Here we look at 12 point defects in crystals that contain gallium. For each one, PBEsol calculations in Quantum ESPRESSO 7.5 gave the defect formation energy and density of states near the Fermi level shown in the table.

| crystal | crystal structure | defect | defect formation energy (eV) | DOS within 0.4 eV of the Fermi level (states/eV per atom) |
|---|---|---|---|---|
| GaMo2C | P6_3/mmc | N interstitial, cell of 33 atoms | 0.08 | 0.532 |
| MgSc2Ga2 | P4/mbm | Mg-on-Sc antisite, cell of 30 atoms | 1.04 | 0.670 |
| Hf4AlGaN2 | P-6m2 | Al vacancy, cell of 31 atoms | 3.20 | 0.404 |
| LaGa2 | P6/mmm | Ga vacancy, cell of 23 atoms | 2.10 | 0.661 |
| Al4Ga2PN5 | P3m1 | P-on-Al antisite (site 4 of 4), cell of 36 atoms | 5.21 | 0.104 |
| AlGaPN | Pmm2 | Ga-on-P antisite, cell of 32 atoms | 2.31 | 0.151 |
| GaAu5 | R32 | Au vacancy (next to 10 Au and 2 Ga), cell of 23 atoms | 0.39 | 0.347 |
| AlGaAsN | R3m | As-on-N antisite, cell of 28 atoms | −0.03 | 0.140 |
| Ga2AsN | R3m | Ga-on-As antisite, cell of 28 atoms | 0.81 | 0.177 |
| Al3Ga3PN5 | P3m1 | Ga vacancy (site 1 of 3), cell of 35 atoms | 4.12 | 0.222 |
| NbVGa6 | C2/m | Ga vacancy (next to 8 Ga, 2 Nb and 2 V), cell of 23 atoms | 1.27 | 0.386 |
| Ga2PN | P3m1 | Ga-on-P antisite, cell of 36 atoms | 1.78 | 0.093 |

There is no clear tendency between defect formation energy and density of states near the Fermi level among these crystals. The 7 crystals that contain nitrogen have a mean density of states near the Fermi level of 0.184 states/eV per atom, the others one of 0.519 states/eV per atom.